Here are 7 crystals of space group I4/mmm, each with its density and formation energy. None of these numbers is measured. They come from r2SCAN+D3(BJ)-ATM calculations that I ran in the unnamed code.

```
crystal       density (g/cm³)  formation energy (eV/atom)
V8Au                    8.248                     −0.0619
Ba3Hf2Te7               6.253                     −1.4325
Ba3Sn2Te7               5.699                     −1.0130
Ba3Zr2Te7               5.524                     −1.4719
Sr2ZnCu2S2O2            5.521                     −1.7126
SrCu2S2                 5.286                     −1.1304
Mg3Zn2O5                5.013                     −2.4365
```

Crystals with a higher density mostly turn out to have a higher formation energy as well. The tendency does not hold for Ba3Zr2Te7 compared with SrCu2S2. Although the density of Ba3Zr2Te7 is higher (5.524 g/cm³ against 5.286 g/cm³), its formation energy, −1.4719 eV/atom, is lower than the −1.1304 eV/atom of SrCu2S2. The highest density in the table belongs to V8Au, at 8.248 g/cm³, and the lowest to Mg3Zn2O5, at 5.013 g/cm³.